Crystals that contain zirconium: calculated minimum direct gaps

For 7 crystals that contain zirconium we calculated the minimum direct gaps with rSCAN, using Quantum ESPRESSO. The results are collected in the table below. Structural relaxation was done separately, with r2SCAN, ahead of the calculations reported here. Note for newcomers: the mean atomic mass column comes from the chemical formula, not from the calculations.

```
crystal              mean atomic mass (u)  minimum direct gap (eV)
ZrSiO4 (P4/nbm)                     30.55                      3.9
KZr2AlO6 (Pmmm)                     34.45                      2.8
Zr3HfO8 (C2/m)                      48.35                      4.2
Ba3ZrTi2O9 (Pmm2)                   49.53                      3.1
ZrS2 (Pca2_1)                       51.78                      1.5
BaZrN2 (P4/nmm)                     64.14                      1.5
Ba3ZrHf2O9 (P4/mmm)                 66.95                      4.0
```

Comparing the minimum direct gap column with the mean atomic mass column, we find no clear pattern between the two.